**Calculated substitution energy, change in volume per atom and distance to the site's neighbours for arsenic-doped crystals that contain silicon**

For 9 arsenic-doped crystals that contain silicon, substitution energy, change in volume per atom and distance to the site's neighbours were calculated with PBEsol in the unnamed code, and the table gives the results.

```
crystal   crystal structure                                                                defect  substitution energy (eV)  change in volume (%)  mean distance to neighbours (Å)
SiC                  P6_3mc                                            As-doped, cell of 72 atoms                     3.933                  2.00                           2.2043
Si3C                     Pm                                            As-doped, cell of 24 atoms                     1.313                  3.19                           2.2201
Co3NiSi8               C2/m                                            As-doped, cell of 36 atoms                     0.873                  0.74                           2.3190
Si2Ge                 P-3m1  As-doped, −1.2% biaxial strain in the (0001) plane, cell of 54 atoms                     0.415                  0.31                           2.4488
Si11Pb                 P3m1                                            As-doped, cell of 48 atoms                     0.411                  0.09                           2.4476
Si5Sn3                   P1                                            As-doped, cell of 32 atoms                     0.268                  0.71                           2.6198
SiSn                    R3m                                            As-doped, cell of 32 atoms                    -0.098                 -0.90                           2.6738
Si6GeC5                  Cm                                            As-doped, cell of 48 atoms                    -0.106                 -0.25                           2.2786
BaSi2                P4_332                                            As-doped, cell of 24 atoms                    -0.248                  1.03                           2.5561
```

The distance to the site's neighbours is largest for As-doped SiSn and smallest for As-doped SiC. As a rule, though not in every case, the crystals with a larger distance to the site's neighbours have a lower substitution energy. As-doped Si2Ge and As-doped Si6GeC5 go against this tendency. The distance to the site's neighbours of As-doped Si2Ge is 2.4488 Å and that of As-doped Si6GeC5 is 2.2786 Å, but the substitution energy of As-doped Si2Ge, 0.415 eV, is higher than that of As-doped Si6GeC5, -0.106 eV. The tendency likewise fails for As-doped SiSn against As-doped BaSi2: a larger distance to the site's neighbours (2.6738 Å against 2.5561 Å) goes with a higher substitution energy (-0.098 eV against -0.248 eV). As-doped SiC and As-doped Si3C match in distance to the site's neighbours (2.2043 Å against 2.2201 Å) but not in substitution energy (3.933 eV against 1.313 eV).

Energies are given for neutral defects, with the pure elements as the source and sink of atoms.